The table lists the calculated ionisation energy, surface energy, mean nearest-neighbour distance and minimum direct gap of 10 films that contain caesium. All values were obtained with r2SCAN in VASP 6.6.1.

```
crystal         crystal structure    film  ionisation energy (eV)  surface energy (J/m²)  mean nearest-neighbour distance (Å)  minimum direct gap (eV)
CsReO4(001)              I4_1/amd  14.7 Å                    7.68                  0.146                                 1.96                      4.5
CsAuO(100)                   Cmcm   5.8 Å                    2.73                  0.220                                 2.28                      1.9
CsLiS(11-20)             P6_3/mmc   4.3 Å                    3.58                  0.296                                 2.60                      2.6
CsGeBr2Cl(010)                 Cm  12.0 Å                    5.99                  0.093                                 2.69                      3.0
CsKF2(110)                 P4/mmm  11.4 Å                    5.54                  0.100                                 2.74                      5.2
Cs2PtBr6(110)               Fm-3m  11.3 Å                    6.60                  0.126                                 2.77                      1.6
Cs2SnBr6(111)               Fm-3m  18.7 Å                    6.55                  0.080                                 2.90                      2.0
Cs2PdI6(100)               I4/mmm  17.7 Å                    6.17                  0.129                                 2.98                      0.7
Cs2PtI6(111)                Fm-3m  19.5 Å                    5.63                  0.078                                 3.00                      0.9
CsI3(001)                    Pnma  10.5 Å                    6.17                  0.094                                 3.15                      2.2
```

The surface energy is highest for CsLiS(11-20) (0.296 J/m²) and lowest for Cs2PtI6(111) (0.078 J/m²). The mean nearest-neighbour distances and surface energies in the table are broadly anticorrelated: crystals with a larger mean nearest-neighbour distance mostly show a lower surface energy. This trend is not followed by Cs2PdI6(100) and CsGeBr2Cl(010). For Cs2PdI6(100), the mean nearest-neighbour distance is 2.98 Å and the surface energy is 0.129 J/m², while for CsGeBr2Cl(010) they are 2.69 Å and 0.093 J/m². Thus the mean nearest-neighbour distance of Cs2PdI6(100) is larger, but its surface energy is higher. A further exception is found for CsLiS(11-20) and CsReO4(001): CsLiS(11-20) has the larger mean nearest-neighbour distance of the two (2.60 Å against 1.96 Å), yet its surface energy (0.296 J/m²) is higher than that of CsReO4(001) (0.146 J/m²).